Volume per atom and heat capacity at 300 K of crystals of space group R-3m

Here are 12 crystals of space group R-3m, each with its volume per atom and heat capacity at 300 K as calculated with PET-OMAD-S in UPET 0.3.1.

```
crystal  volume per atom (Å³)  isobaric heat capacity at 300 K (J/(K·mol of atoms))
Ta2AlB6                 8.896                                                  16.7
NaRhO2                 10.745                                                  20.1
NiCu                   10.755                                                  23.6
GaAgO2                 11.929                                                  20.3
NaInO2                 12.476                                                  21.4
NaSbN2                 12.616                                                  19.8
GaInO2                 12.745                                                  20.8
CaHgO2                 16.967                                                  21.0
Sr2HN                  19.125                                                  20.7
Sr2BrN                 23.743                                                  24.0
CsYTe2                 37.700                                                  25.0
Ba2PI                  39.011                                                  24.9
```

There is a clear tendency here. Where the heat capacity at 300 K is higher, the volume per atom is usually larger too. NiCu and Sr2HN are an exception. NiCu has a higher heat capacity at 300 K than Sr2HN (23.6 J/(K·mol of atoms) and 20.7 J/(K·mol of atoms)), but a smaller volume per atom (10.755 Å³ and 19.125 Å³).